We calculated the Poisson's ratio, minimum optical phonon frequency and formation energy of 11 crystals that contain selenium with PET-OMAD-S, using UPET 0.3.1, and collect the results here.

```
crystal            Poisson's ratio  min. optical phonon at Γ (cm⁻¹)  formation energy (eV/atom)
Na2HgSnSe3S (Cm)              0.36                               45                     -0.6048
Cd2TeSe (I-42d)               0.36                               35                     -0.4643
P2Se (I4_1/amd)               0.22                              -40                      0.1447
Zn5TeSe3S (Imm2)              0.30                               47                     -0.6271
BeCd4Te3Se2 (Cm)              0.34                               29                     -0.4371
Zn3BeCd3Se7 (R3m)             0.33                               24                     -0.5934
Zn5Te2Se3 (R3m)               0.31                               30                     -0.5395
ZnCd6Te6Se (Cm)               0.34                               31                     -0.4027
Zn5TeSe4 (Imm2)               0.30                               46                     -0.6078
Mg5TeSe4 (Imm2)               0.37                               41                     -1.1288
MgPb4Te2Se3 (R3m)             0.29                               32                     -0.5759
```

Crystals with a higher formation energy mostly have a lower minimum optical phonon frequency, though the trend is not strict. The trend does not hold for Cd2TeSe and Zn3BeCd3Se7. With -0.4643 eV/atom against -0.5934 eV/atom, Cd2TeSe has the higher formation energy, and still its minimum optical phonon frequency, at 35 cm⁻¹, is higher than that of Zn3BeCd3Se7, at 24 cm⁻¹. The formation energy is highest for P2Se, with 0.1447 eV/atom, and lowest for Mg5TeSe4, with -1.1288 eV/atom. The table lists imaginary phonon frequencies as negative numbers. A structure with any of these is not stable in the form shown.